**Results for sheets that contain arsenic: mean nearest-neighbour distance and energy above the bulk**

Here you find 6 sheets that contain arsenic. For each of them, the mean nearest-neighbour distance and energy above the bulk were calculated with SevenNet-l3i5+D3(BJ) in SevenNet, and the table shows the results.

```
crystal            form  mean nearest-neighbour distance (Å)  energy above the bulk (J/m²)
AsPO4          2 layers                                1.595                           0.9
SbAsP2         2 layers                                2.428                           0.8
GeAs       single layer                                2.453                           0.5
As2Se3         3 layers                                2.531                           0.4
As2Te3     single layer                                2.713                           0.4
BiAsTeSe2      3 layers                                2.810                           0.3
```

In most cases, the crystals whose mean nearest-neighbour distance is larger are those whose energy above the bulk is lower.